**Computed electron affinity, ionisation energy and minimum direct gap for a set of films with (100) faces**

The table below lists the electron affinity, ionisation energy and minimum direct gap of 6 films with (100) faces, calculated with LDA in SIESTA. The geometries used here were obtained from an earlier relaxation with HSE06.

| crystal | crystal structure | film | electron affinity (eV) | ionisation energy (eV) | minimum direct gap (eV) |
|---|---|---|---|---|---|
| SrO2(100) | Cmcm | 12.9 Å | 1.3 | 3.922 | 2.7 |
| K2S3(100) | Cmc2_1 | 7.2 Å | 2.8 | 4.481 | 1.7 |
| SrCu2SiS4(100) | I-42m | 9.2 Å | 3.5 | 5.059 | 1.6 |
| CdSn4Se5(100) | I4/m | 9.3 Å | 4.1 | 4.579 | 0.8 |
| ScHfTaO6(100) | P4_2nm | 9.6 Å | 4.4 | 7.872 | 3.5 |
| AlCu2BS4(100) | I-4 | 7.6 Å | 4.4 | 5.564 | 1.4 |

The electron affinity and the ionisation energy broadly move together: crystals with a larger electron affinity mostly show a higher ionisation energy. Compare CdSn4Se5(100) with SrCu2SiS4(100): the former has the larger electron affinity, at 4.1 eV against 3.5 eV, but its ionisation energy of 4.579 eV is lower than the 5.059 eV of SrCu2SiS4(100). Of the crystals listed, ScHfTaO6(100) has the highest ionisation energy (7.872 eV) and SrO2(100) the lowest (3.922 eV).